# Results for crystals that contain phosphorus: effective hole mass, refractive index and isotopically pure lattice thermal conductivity at 300 K

Calculations with PBEsol in VASP gave the effective hole mass, refractive index and isotopically pure lattice thermal conductivity at 300 K of the 11 crystals that contain phosphorus shown below.

```
crystal            hole mass (mₑ)  long-wavelength refractive index  lattice thermal conductivity at 300 K, single isotopes (W/(m K))
AlGa2AsP2 (I-4m2)             0.2                               3.3                                                                28
AlGa3P4 (Amm2)                0.2                               3.2                                                                52
AlGa3P4 (P-43m)               0.2                               3.2                                                                57
Al4As3P (I-42m)               0.3                               3.0                                                                44
Al3AsP2 (I-4m2)               0.3                               3.0                                                                42
BaMg2P2 (P-3m1)               0.3                               2.9                                                                 6
NaLi2P (Heusler)              0.4                               2.6                                                                 3
BPS4 (I-4)                    0.5                               2.6                                                                17
LiZnPS4 (I-4)                 0.9                               2.2                                                                 4
CsMg4P3 (P4/mmm)              1.2                               2.6                                                                 3
LuPO4 (I4_1/amd)              3.0                               1.8                                                                15
```

For the 5 entries that contain aluminium, the mean isotopically pure lattice thermal conductivity at 300 K comes to 45 W/(m K). For the rest it is 8 W/(m K). A higher isotopically pure lattice thermal conductivity at 300 K generally goes with a smaller effective hole mass. Compare LuPO4 and NaLi2P. The isotopically pure lattice thermal conductivity at 300 K is higher for LuPO4 (15 W/(m K)) than for NaLi2P (3 W/(m K)), while the effective hole mass is larger for LuPO4 (3.0 mₑ) than for NaLi2P (0.4 mₑ).